### Computed distance to the site's neighbours and change in volume per atom across point defects in crystals that contain cadmium

This table gives the distance to the site's neighbours and change in volume per atom of 12 point defects in crystals that contain cadmium as calculated with PBEsol in VASP 6.6.1.

<table>
<tr><th>crystal</th><th>crystal structure</th><th>defect</th><th>mean distance to neighbours (Å)</th><th>change in volume (%)</th></tr>
<tr><td>PrCdHg2</td><td>Heusler</td><td>25% Al</td><td>3.0746</td><td>−2.2</td></tr>
<tr><td>CdHgTeSe</td><td>Pmm2</td><td>12.5% Br</td><td>2.9805</td><td>0.8</td></tr>
<tr><td>Cd2SeS</td><td>R3m</td><td>Bi-doped, −3% biaxial strain in the (0001) plane, cell of 28 atoms</td><td>2.7850</td><td>2.5</td></tr>
<tr><td>TiZnCdSe4</td><td>I-4</td><td>Sb-doped, −3% biaxial strain in the (001) plane, cell of 35 atoms</td><td>2.7236</td><td>1.0</td></tr>
<tr><td>ZrCdP2</td><td>P3m1</td><td>Hf-doped, cell of 36 atoms</td><td>2.6141</td><td>−0.1</td></tr>
<tr><td>Mg2Cd4TeSe5</td><td>P3m1</td><td>Zn-doped, cell of 48 atoms</td><td>2.5443</td><td>−0.6</td></tr>
<tr><td>CdGeP2</td><td>I-42d</td><td>Mg-doped, cell of 32 atoms</td><td>2.5213</td><td>−0.2</td></tr>
<tr><td>MgIn4CdO8</td><td>F-43m</td><td>12.5% F</td><td>2.3772</td><td>3.9</td></tr>
<tr><td>MgCd4O5</td><td>C2/m</td><td>Au-doped, cell of 30 atoms</td><td>2.3493</td><td>0.7</td></tr>
<tr><td>CdO</td><td>wurtzite</td><td>12.5% Ag, −1% biaxial strain in the (0001) plane</td><td>2.2028</td><td>−0.2</td></tr>
<tr><td>MgCd3O4</td><td>Amm2</td><td>Sb-doped, cell of 32 atoms</td><td>2.1153</td><td>1.4</td></tr>
<tr><td>Ga2CdO4</td><td>spinel</td><td>12.5% N</td><td>2.0313</td><td>0.8</td></tr>
</table>

Between the change in volume per atom and the distance to the site's neighbours, no consistent trend can be seen here.